Crystals that contain arsenic compared by density, formation energy, band gap and mean nearest-neighbour distance

Below are density, formation energy, band gap and mean nearest-neighbour distance for 10 crystals that contain arsenic. All values come from r2SCAN calculations run in VASP.

| crystal | structure | density (g/cm³) | formation energy (eV/atom) | band gap (eV) | mean nearest-neighbour distance (Å) |
|---|---|---|---|---|---|
| Ga2Sb3AsN4 | Imm2 | 6.0 | 0.154 | 0.000 | 2.080 |
| GaAlAs2 | R-3m | 5.5 | −0.140 | 0.000 | 2.639 |
| CoPdSbAs | Pmm2 | 8.8 | −0.201 | 0.000 | 2.494 |
| GaInBiAs | Pmm2 | 6.5 | −0.165 | 0.000 | 2.622 |
| GaIn5SbAs5 | P3m1 | 5.5 | −0.369 | 0.000 | 2.614 |
| NaZnAs | half-Heusler | 4.4 | −0.408 | 0.362 | 2.708 |
| Mg3Zn3As4 | P-42m | 4.4 | −0.320 | 0.394 | 2.576 |
| B5Sb3As2 | Imm2 | 5.8 | 0.198 | 0.789 | 2.142 |
| Ag3AsSe3 | R3c | 6.3 | −0.137 | 0.984 | 2.486 |
| Tl3AsSe3 | R3m | 7.3 | −0.385 | 1.001 | 2.733 |

Formation energy and mean nearest-neighbour distance mostly change in opposite directions, with higher formation energies going along with smaller mean nearest-neighbour distances. Compare GaAlAs2 and Mg3Zn3As4. With −0.140 eV/atom, the formation energy of GaAlAs2 is higher than the −0.320 eV/atom of Mg3Zn3As4, yet its mean nearest-neighbour distance, 2.639 Å, is larger than 2.576 Å.

B5Sb3As2 has the highest formation energy in the table (0.198 eV/atom), and NaZnAs has the lowest formation energy (−0.408 eV/atom). Crystals that contain antimony, 4 in number, average −0.054 eV/atom in formation energy, compared with −0.259 eV/atom for the rest.